### Computed formation energy and band gap for crystals that contain cadmium

All entries in the table come from PBEsol calculations in GPAW 26.7.0 and give the formation energy and band gap of 6 crystals that contain cadmium.

```
crystal      structure  formation energy (eV/atom)  band gap (eV)
GaCdCu            Pmmm                       0.009           0.00
AlCdHgPd            Pm                      -0.267           0.00
Cd2Hg2Te3Se         Pm                      -0.289           0.00
Cd3HgS4           P3m1                      -0.536           0.40
ZnCd3Te4          P3m1                      -0.368           0.69
Mg5CdO6             R3                      -2.370           2.32
```

Grouping the crystals by whether they contain mercury gives a mean band gap of 0.13 eV for the 3 that do and 1.00 eV for the others. Crystals with a higher formation energy tend to have a smaller band gap. The trend does not hold for ZnCd3Te4 and Cd3HgS4, among others: ZnCd3Te4 has the higher formation energy of the two (-0.368 eV/atom against -0.536 eV/atom) but a larger band gap (0.69 eV against 0.40 eV).